**The surface energy and ionisation energy of films that contain silicon**

Calculations with PBEsol in VASP 6.6.1 give the surface energy and ionisation energy for each of the 13 films that contain silicon in the table.

| crystal | crystal structure | film | surface energy (J/m²) | ionisation energy (eV) |
|---|---|---|---|---|
| CaMgSi(010) | Pnma | 6.6 Å | 1.1 | 3.7 |
| SiGeN2O(100) | P2_1 | 14.4 Å | 1.8 | 6.8 |
| Si3GeC2(100) | Imm2 | 8.0 Å | 1.6 | 5.2 |
| SiC(010) | Cm | 5.8 Å | 0.4 | 4.8 |
| Al2Si2O7(001) | C2/c | 4.4 Å | 1.5 | 6.3 |
| SnSiO4(100) | P-42_1m | 6.7 Å | 1.1 | 7.7 |
| SiGeO4(001) | P2_1/c | 9.3 Å | 1.8 | 7.2 |
| Si2C(110) | Imma | 5.1 Å | 1.3 | 4.3 |
| SiGe2C(11-20) | P3m1 | 7.1 Å | 0.6 | 4.4 |
| Ti2Pt2SiGe(11-20) | R3m | 8.3 Å | 2.2 | 4.3 |
| MgSiO3(100) | C2/m | 10.3 Å | 1.1 | 6.5 |
| SiTe2(110) | I-42d | 11.1 Å | 0.5 | 5.5 |
| SiGeSnN4(010) | P2_1/m | 7.8 Å | 1.9 | 5.7 |

The ionisation energy does not rise or fall with the surface energy in any consistent manner here.